The band gap and maximum atomic spin moment shown for these 7 crystals of three elements are calculated values, obtained with HSEsol in VASP. The atomic positions and cell shapes were taken from PBE relaxations done beforehand. Mean atomic masses are fixed by the formula alone and are not outputs of the calculations.

| crystal | structure | mean atomic mass (u) | band gap (eV) | max. spin moment of an atom (μB) |
|---|---|---|---|---|
| CaMn2O4 | Fddd | 30.56 | 3.762 | 3.72 |
| MnCr2S4 | spinel | 41.02 | 1.920 | 4.41 |
| GdScO3 | Pnma | 50.04 | 5.997 | 6.86 |
| NaGdO2 | I4_1/amd | 53.06 | 4.914 | 6.85 |
| Ta3VO8 | P2/m | 60.15 | 0.000 | 2.23 |
| Na3GdBr6 | R3 | 70.56 | 5.414 | 6.87 |
| Nd2TeS2 | P-3m1 | 96.04 | 1.959 | 2.85 |

Across the table, band gaps run from 0.000 eV for Ta3VO8 to 5.997 eV for GdScO3. Sorting the table by maximum atomic spin moment reveals a broad trend: crystals with a larger maximum atomic spin moment mostly have a larger band gap too. The rule does not hold for every pair. MnCr2S4 has a larger maximum atomic spin moment than CaMn2O4 (4.41 μB against 3.72 μB), yet a smaller band gap (1.920 eV against 3.762 eV). Among the 3 crystals that contain gadolinium, the mean band gap is 5.442 eV, compared with 1.910 eV among the others.